Table of band gaps for crystals of space group P4/mmm that contain chlorine

The table holds calculated band gaps. It covers 10 crystals of space group P4/mmm that contain chlorine. The method is HSE06@PBE, and the program is GPAW. The crystal structures were relaxed with PBEsol before these calculations. The mean atomic mass is not a result of the calculations. It follows from the formula.

| crystal | band gap (eV) | mean atomic mass (u) |
|---|---|---|
| Cs2ClF | 6.4 | 80.1 |
| CsRbCl2 | 6.1 | 72.3 |
| Cs2BrCl | 6.0 | 95.3 |
| Cs2PtCl4 | 3.6 | 86.1 |
| K2PtCl4 | 3.4 | 59.3 |
| BaNa4S2Cl2 | 3.3 | 40.5 |
| RbBr2Cl | 2.9 | 70.2 |
| NaAgCl2 | 2.8 | 50.4 |
| Tl2BrCl | 2.5 | 131.0 |
| Rb2CdPbCl6 | 1.8 | 70.3 |

The band gap ranges from 1.8 eV for Rb2CdPbCl6 to 6.4 eV for Cs2ClF. The mean atomic masses and the band gaps in this table are not clearly related.